For 7 crystals that contain lithium we have calculated the minimum direct gaps with LDA, and the runs were done in Elk. The results are tabulated below. The crystal structures had been relaxed beforehand with PBE+D3(BJ). The column of mean atomic mass comes from the chemical formula, not from the calculations.

| crystal | minimum direct gap (eV) | mean atomic mass (u) |
|---|---|---|
| LiAsI4 (C2/m) | 1.4 | 98.2 |
| LiBiO2 (P4mm) | 1.7 | 62.0 |
| LiCuBr2 (P-4m2) | 1.7 | 57.6 |
| Li2Be2SeC (P4mm) | 1.8 | 20.5 |
| LiAsBr4 (C2/m) | 2.0 | 66.9 |
| Li2CuBr2Cl (P3m1) | 2.1 | 45.4 |
| LiHO (P4/nmm) | 4.1 | 8.0 |

Of the crystals listed, LiHO has the largest minimum direct gap, at 4.1 eV, whilst LiAsI4 has the smallest, at 1.4 eV. There is a general tendency in the table for a higher mean atomic mass to go with a smaller minimum direct gap, although it does not hold for every pair. Compare LiAsBr4 and LiCuBr2. Although LiAsBr4 has the higher mean atomic mass (66.9 u, with 57.6 u for LiCuBr2), its minimum direct gap is larger, at 2.0 eV against 1.7 eV.